Arsenic vacancies: maximum shift of a host atom, maximum gap near the Fermi level and outward shift of the neighbours

10 arsenic vacancies. Columns: maximum shift of a host atom, maximum gap near the Fermi level and outward shift of the neighbours. Values calculated with LDA, run in VASP.

| crystal | crystal structure | defect | max. shift of a host atom (Å) | max. gap near the Fermi level (eV) | mean outward shift of neighbours (Å) |
|---|---|---|---|---|---|
| LiAsO3 | R-3 | As vacancy, cell of 39 atoms | 0.4 | 3.05 | 0.2 |
| As2Se3 | – | As vacancy (3-fold site), sheet, cell of 29 atoms | 0.4 | 0.69 | 0.2 |
| Al6As5P | P3m1 | As vacancy (site 1 of 5), cell of 35 atoms | 0.5 | 0.63 | -0.3 |
| Al4GaAs5 | Imm2 | As vacancy (next to 3 Al and 1 Ga), cell of 29 atoms | 0.5 | 0.43 | -0.3 |
| AlAs | wurtzite | As vacancy, cell of 35 atoms | 0.5 | 0.70 | -0.3 |
| GaInAsP | R3m | As vacancy, +1.5% biaxial strain in the (0001) plane, cell of 27 atoms | 0.5 | 0.51 | -0.3 |
| Al2InSb2As | I-4m2 | As vacancy, cell of 29 atoms | 0.5 | 0.22 | -0.3 |
| Ga2InAs3 | Imm2 | As vacancy (next to 2 Ga and 2 In), cell of 29 atoms | 0.6 | 0.41 | -0.3 |
| AlBAs2 | R3m | As vacancy (next to 1 Al and 3 B), cell of 27 atoms | 0.6 | 0.62 | 0.1 |
| AlGa2In2As5 | Cm | As vacancy (next to 3 Ga and 1 In), cell of 29 atoms | 1.0 | 0.21 | -0.2 |

Where the maximum shift of a host atom is larger, the maximum gap near the Fermi level is mostly smaller. Exception: the As vacancy in AlBAs2 has the larger maximum shift of a host atom (0.6 Å vs 0.5 Å for the As vacancy in Al2InSb2As), but its maximum gap near the Fermi level is larger (0.62 eV vs 0.22 eV). The As vacancy in LiAsO3 has the largest maximum gap near the Fermi level in the table, 3.05 eV. The As vacancy in AlGa2In2As5 has the smallest, 0.21 eV.